The band gaps shown here were calculated for 6 crystals of space group R-3m with FLEUR at the LDA (VWN)+SOC level. The calculations start from structures that had already been relaxed with PBEsol. Mean atomic masses are taken from the formulas, not from the calculations.

| crystal | band gap (eV) | mean atomic mass (u) |
|---|---|---|
| Al2SbP | 0.000 | 52 |
| Al2AsP | 0.000 | 40 |
| Al2BiP | 0.000 | 73 |
| LuAgS2 | 1.734 | 87 |
| KLuS2 | 1.949 | 70 |
| LiAgCl2 | 2.318 | 46 |

A mean band gap of 0.000 eV holds for the 3 crystals that contain phosphorus. The rest average 2.000 eV. Across these crystals, the mean atomic mass varies without a clear dependence on the band gap. With LDA (VWN)+SOC, calculated band gaps usually come out smaller than in experiment.